The table covers 10 crystals that contain sulfur. Their densities of states near the Fermi level were not measured but calculated, using PBE as implemented in GPAW. Relaxed structures were taken from prior r2SCAN calculations. The column of mean atomic mass was derived from the chemical formula alone and was not calculated.

| crystal | mean atomic mass (u) | DOS within 0.2 eV of the Fermi level (states/eV per atom) |
|---|---|---|
| KAlTeS (Pmm2) | 56.4 | 0.0 |
| MoSnS4 (Cmmm) | 57.1 | 0.6 |
| CdCu2S2 (I4/mmm) | 60.7 | 0.3 |
| CsS2 (I4/mmm) | 65.7 | 1.5 |
| Ga2TeS2 (I4/mmm) | 66.2 | 0.7 |
| SnS (P4_2/mmc) | 75.4 | 0.5 |
| ZnPbS2 (P4mm) | 84.2 | 0.1 |
| IrS2 (rutile) | 85.4 | 0.9 |
| CdHgS2 (P4/mmm) | 94.3 | 0.2 |
| Cd2TeS (R-3m) | 96.1 | 0.3 |

The density of states near the Fermi level was highest for CsS2 and lowest for KAlTeS, with values of 1.5 states/eV per atom and 0.0 states/eV per atom. The table showed no evident trend linking the density of states near the Fermi level to the mean atomic mass.